Here the calculated work function, density of states near the Fermi level and net spin moment per atom are shown for 6 films with (001) faces. The values come from PBEsol calculations carried out in Quantum ESPRESSO 7.5.

| crystal | crystal structure | film | work function (eV) | DOS within 0.2 eV of the Fermi level (states/eV per atom) | net moment per atom (μB) |
|---|---|---|---|---|---|
| MnGa(001) | P2_13 | 7.1 Å | 4.366 | 0.74 | 1.35 |
| MgFe2O3(001) | – | 13 Å, Fe at the surface | 3.265 | 0.50 | 1.32 |
| MnO2(001) | rutile | 5.7 Å | 5.615 | 0.41 | 1.00 |
| V(001) | bcc | 5.9 Å | 3.824 | 1.60 | 0.36 |
| Ti2CrN3(001) | Immm | 13.2 Å | 3.464 | 0.39 | 0.35 |
| NiCu(001) | C2/m | 4.2 Å | 4.708 | 1.32 | 0.21 |

At 1.35 μB, the net spin moment per atom of MnGa(001) is the largest in this set, while NiCu(001) has the smallest net spin moment per atom, 0.21 μB. For these crystals, the work function does not follow the net spin moment per atom in any clear way.